### Table of change in volume per atom and distance to the site's neighbours for point defects in crystals that contain zinc

The table lists the change in volume per atom and distance to the site's neighbours of 14 point defects in crystals that contain zinc, as calculated with PBEsol in the unnamed plane-wave code.

```
crystal       crystal structure                      defect  change in volume (%)  mean distance to neighbours (Å)
ZnSiN2                    I-42d  Cu-doped, cell of 40 atoms                 -0.19                           2.0210
MgZn2O3                      Cm  La-doped, cell of 36 atoms                  4.26                           2.2600
Zn5HgTe5Se                 P3m1  Li-doped, cell of 36 atoms                 -0.12                           2.6747
SrCaZn4P4                  C2/m  In-doped, cell of 30 atoms                  2.16                           2.5441
Mg2Zn3Te5                   R3m  As-doped, cell of 40 atoms                 -1.31                           2.5432
ZnTe                zinc blende                    12.5% Ga                  2.51                           2.7318
Mg3Zn2O5                   R-3m   P-doped, cell of 40 atoms                  4.49                           2.3174
ZnGeSb2                   I-42d  Sn-doped, cell of 32 atoms                 -0.26                           2.6193
Cu2ZnSnSe4                  I-4  Sc-doped, cell of 40 atoms                 -0.41                           2.5644
Mg2Zn2SeS3                 P3m1   P-doped, cell of 32 atoms                 -0.90                           2.3225
ZnHgSeS                    Pmm2   P-doped, cell of 32 atoms                 -1.02                           2.3697
La2Zn2SbAsO2               P4mm                      25% Ga                  1.32                           2.8086
TiZnO3                      R-3                      25% Cd                  3.48                           2.2717
ZnS                 zinc blende                    6.25% Cu                 -0.86                           2.2638
```

Between distance to the site's neighbours and change in volume per atom, no clear connection can be made out for these crystals. La-doped MgZn2O3 and ZnS with 6.25% Cu have nearly the same distance to the site's neighbours (2.2600 Å and 2.2638 Å) but clearly different change in volume per atom values (4.26 % and -0.86 %). The largest distance to the site's neighbours in the table is found for La2Zn2SbAsO2 with 25% Ga (2.8086 Å), the smallest for Cu-doped ZnSiN2 (2.0210 Å).